# Crystals of space group P-42_1m that contain oxygen: mean nearest-neighbour distance and formation energy

The table below covers 10 crystals of space group P-42_1m that contain oxygen. The mean nearest-neighbour distance and formation energy in it were calculated with PBEsol, using Quantum ESPRESSO 7.5.

| crystal | mean nearest-neighbour distance (Å) | formation energy (eV/atom) |
|---|---|---|
| HfTiO4 | 1.97 | -3.35 |
| IrWO4 | 1.95 | -1.39 |
| HfGeO4 | 1.93 | -2.61 |
| HfSnO4 | 2.07 | -2.65 |
| Ta2PdO6 | 1.94 | -2.21 |
| La2Si3N4O3 | 1.82 | -2.21 |
| SiGeO4 | 1.79 | -2.27 |
| MgTa2O6 | 1.92 | -2.92 |
| TiRuO4 | 1.93 | -2.08 |
| HfSiO4 | 1.83 | -3.06 |

Knowing the mean nearest-neighbour distance of a crystal in this table doesn't really tell you much about its formation energy. Take HfSiO4 1.83 Å, HfGeO4 1.93 Å, HfSnO4 2.07 Å. Only one element changes, down the group, and the mean nearest-neighbour distance climbs step by step. For mean nearest-neighbour distance, the two ends are HfSnO4 at 2.07 Å and SiGeO4 at 1.79 Å. For MgTa2O6 and TiRuO4 the mean nearest-neighbour distance hardly differs (1.92 Å and 1.93 Å), while the formation energy clearly does (-2.92 eV/atom and -2.08 eV/atom).